## Mean nearest-neighbour distance, density and shear modulus across a set of crystals of space group I-4m2

The workflow computed mean nearest-neighbour distance, density and shear modulus for 14 crystals of space group I-4m2. It used LDA as the method and the unnamed code as the program. The results are collected in the following table. Unlike the other values, the mean atomic mass requires no calculation. The formula determines it.

```
crystal     mean atomic mass (u)  mean nearest-neighbour distance (Å)  density (g/cm³)  shear modulus (GPa)
YNbSiGeS8                     45                                 2.24            3.557                   36
Sc2SeO2                       40                                 2.12            4.331                   29
Si2Ge3C                       48                                 2.21            4.528                   67
ScNbSiGeO8                    31                                 1.74            4.827                   99
NbAlSiGeO8                    29                                 1.72            4.872                   73
CaCoNiSi2                     43                                 2.39            4.997                   66
LaNbSi2O8                     35                                 1.73            5.004                   71
YNbSiGeO8                     34                                 1.75            5.098                   92
Si2Sn3C                       71                                 2.41            5.237                   42
LaNbSiGeO8                    38                                 1.77            5.367                   74
LaNbGe2O8                     42                                 1.83            5.667                   65
LuNbSiGeO8                    41                                 1.75            6.279                   96
CaCoNiSn2                     79                                 2.62            6.927                   19
Si2Pb3C                      115                                 2.49            7.642                   27
```

As a rule, the shear modulus is lower in crystals whose mean nearest-neighbour distance is larger. The tendency does not hold for every pair. For CaCoNiSi2, the mean nearest-neighbour distance is larger than for Sc2SeO2 (2.39 Å and 2.12 Å), but the shear modulus is higher (66 GPa and 29 GPa). The comparison of LuNbSiGeO8 with NbAlSiGeO8 gives another exception. LuNbSiGeO8 reaches the larger mean nearest-neighbour distance of the two, with 1.75 Å for LuNbSiGeO8 and 1.72 Å for NbAlSiGeO8. For shear modulus, the value of LuNbSiGeO8 is higher, with 96 GPa for LuNbSiGeO8 and 73 GPa for NbAlSiGeO8.

These calculations do not show whether all of the crystals can be made. Some of them exist only on paper.